**Calculated band gaps of crystals that contain hydrogen**

We compute the band gaps of 9 crystals that contain hydrogen with r2SCAN, using the unnamed plane-wave code, and collect the results in the table below. The mean atomic mass column reflects the composition only and is not a result of the calculations.

```
crystal	structure	band gap (eV)	mean atomic mass (u)
AlH3	R-3c	3.1	7.5
TiCo3H	Pm-3m	0.0	45.1
Ti4H3	P-42m	0.0	27.8
Y2GeH2	P-3m1	0.0	50.5
ZrH3	Cu3Au type	0.0	23.6
NH4Br	P-43m	4.8	16.3
LiH	CsCl type	1.1	4.0
LaH3	Fm-3m	0.1	35.5
MgH2	Pbca	2.6	8.8
```

A larger band gap mostly goes with a lower mean atomic mass in this set. NH4Br and LiH illustrate a departure: the band gap is 4.8 eV for NH4Br and 1.1 eV for LiH, but the mean atomic mass of NH4Br (16.3 u) is higher than that of LiH (4.0 u).